We calculated the formation energy, mean nearest-neighbour distance and density of states near the Fermi level of 9 crystals that contain oxygen with SCAN, using VASP, and collected the results in this table. Unlike the other columns, the mean atomic mass is simply worked out from each formula.

| crystal | formation energy (eV/atom) | mean atomic mass (u) | mean nearest-neighbour distance (Å) | DOS within 0.2 eV of the Fermi level (states/eV per atom) |
|---|---|---|---|---|
| Cr3GaO (Pm-3m) | -0.24 | 48.34 | 2.0552 | 0.68 |
| Zr2Hf2O (P4/mmm) | -1.19 | 111.09 | 2.4239 | 0.66 |
| HfSnSO (P3m1) | -1.56 | 86.31 | 2.4796 | 0.71 |
| LaFeO3 (cubic perovskite) | -2.76 | 48.55 | 2.1031 | 0.29 |
| CsLaTa2O6 (Fm-3m) | -2.89 | 72.97 | 2.2050 | 0.29 |
| LaTiAl2O6 (P-3m1) | -3.22 | 33.67 | 1.9214 | 0.32 |
| BaSrZrNbO6 (F-43m) | -3.35 | 50.51 | 2.2205 | 0.22 |
| Ba2ZrNbO6 (Fm-3m) | -3.37 | 55.48 | 2.2353 | 0.23 |
| BaSrHfNbO6 (F-43m) | -3.43 | 59.23 | 2.2045 | 0.22 |

At 2.4796 Å, the mean nearest-neighbour distance of HfSnSO is the largest mean nearest-neighbour distance here. The smallest mean nearest-neighbour distance is that of LaTiAl2O6, at 1.9214 Å. Crystals with a higher mean atomic mass tend to have a larger mean nearest-neighbour distance as well. Not every pair fits. The mean atomic mass of CsLaTa2O6 is higher than that of Ba2ZrNbO6 (72.97 u against 55.48 u), and still the mean nearest-neighbour distance of CsLaTa2O6 is smaller (2.2050 Å against 2.2353 Å). These calculations don't settle whether all of the crystals can be made, and some have so far appeared only on paper.